# Computed bulk modulus, Debye temperature and density of selected crystals of three elements

We computed the bulk modulus, Debye temperature and density of 14 crystals of three elements with r2SCAN in the unnamed code. The values are listed below.

<table>
<tr><th>crystal</th><th>structure</th><th>bulk modulus (GPa)</th><th>elastic Debye temperature (K)</th><th>density (g/cm³)</th></tr>
<tr><td>VWC</td><td>I-4m2</td><td>237</td><td>476.47</td><td>11.59</td></tr>
<tr><td>AlCuIr2</td><td>P3m1</td><td>237</td><td>400.23</td><td>14.50</td></tr>
<tr><td>SiSn3O8</td><td>P2/m</td><td>229</td><td>619.31</td><td>6.46</td></tr>
<tr><td>Hf3TiO8</td><td>Immm</td><td>227</td><td>528.84</td><td>8.19</td></tr>
<tr><td>Si7SnC8</td><td>F-43m</td><td>212</td><td>993.61</td><td>3.89</td></tr>
<tr><td>GaInO3</td><td>R3c</td><td>186</td><td>510.20</td><td>7.03</td></tr>
<tr><td>AlCuPt</td><td>P3m1</td><td>167</td><td>313.34</td><td>11.31</td></tr>
<tr><td>Sc2ZnO4</td><td>spinel</td><td>165</td><td>622.35</td><td>4.38</td></tr>
<tr><td>Zr2RuB</td><td>P6_3/mmc</td><td>153</td><td>318.87</td><td>7.42</td></tr>
<tr><td>V2Cd2O7</td><td>C2/m</td><td>95</td><td>350.56</td><td>4.71</td></tr>
<tr><td>Li8TiO6</td><td>P6_3cm</td><td>79</td><td>741.34</td><td>2.34</td></tr>
<tr><td>CdSn4Se5</td><td>I4/m</td><td>48</td><td>218.68</td><td>6.13</td></tr>
<tr><td>Ge4TeSe3</td><td>R3m</td><td>33</td><td>218.87</td><td>5.42</td></tr>
<tr><td>ScAsO4</td><td>I-4</td><td>9</td><td>191.22</td><td>2.26</td></tr>
</table>

The highest density in the table belongs to AlCuIr2, with 14.50 g/cm³, and the lowest density to ScAsO4, with 2.26 g/cm³. Looking down the table, one sees that the bulk modulus mostly follows the density: crystals with a higher density usually have a higher bulk modulus. The trend does not hold for AlCuPt and SiSn3O8. Although AlCuPt has the higher density of the two (11.31 g/cm³ against 6.46 g/cm³), its bulk modulus is lower than that of SiSn3O8 (167 GPa against 229 GPa).